Calculated densities of crystals of two elements

The densities given here for 8 crystals of two elements are calculated values (PBE+D3(BJ), VASP). The mean atomic mass is not a calculated result but follows directly from the chemical formula.

| crystal | density (g/cm³) | mean atomic mass (u) |
|---|---|---|
| LaRu2 (cubic Laves) | 10.20 | 113.7 |
| NbTe (CsCl type) | 9.52 | 110.3 |
| NiSb (NiAs type) | 8.83 | 90.2 |
| HfSi2 (Cmcm) | 8.22 | 78.2 |
| SnO2 (Pa-3) | 7.36 | 50.2 |
| TiCo (CsCl type) | 6.99 | 53.4 |
| MoS2 (P-3m1) | 5.24 | 53.4 |
| SrO (NiAs type) | 5.09 | 51.8 |

A higher density is mostly accompanied by a higher mean atomic mass in this table. Compared with MoS2, SnO2 has a higher density (7.36 g/cm³ against 5.24 g/cm³) and nevertheless a lower mean atomic mass (50.2 u against 53.4 u).

Although the atoms of MoS2 are heavier on average than those of SnO2, its density is lower. This follows from its larger volume per atom, 16.91 Å³ against 11.34 Å³. Of the crystals in the table, LaRu2 has the highest density (10.20 g/cm³) and SrO the lowest density (5.09 g/cm³).